Calculated formation energy and band gap for crystals of space group Pmn2_1 that contain nitrogen

We ran r2SCAN calculations in GPAW for 8 crystals of space group Pmn2_1 that contain nitrogen. The table shows the resulting formation energy and band gap. The column for mean atomic mass comes from the formula alone.

| crystal | formation energy (eV/atom) | mean atomic mass (u) | band gap (eV) |
|---|---|---|---|
| In2SbN | 0.0864 | 91.4 | 0.00 |
| In2PN | -0.0927 | 68.7 | 0.00 |
| Cd3WN4 | -0.1175 | 72.1 | 1.46 |
| Zn3MoN4 | -0.3674 | 43.5 | 2.43 |
| Zn3WN4 | -0.4288 | 54.5 | 2.99 |
| GaAlN2 | -1.1076 | 31.2 | 3.44 |
| HfTaN | -1.1848 | 124.5 | 0.00 |
| ZrTiN | -1.3629 | 51.0 | 0.00 |

In this table, the band gap tends to drop as the mean atomic mass rises. An example against the trend: Cd3WN4 has a mean atomic mass of 72.1 u, ZrTiN one of 51.0 u. The band gap of Cd3WN4 is 1.46 eV, which is larger than 0.00 eV for ZrTiN.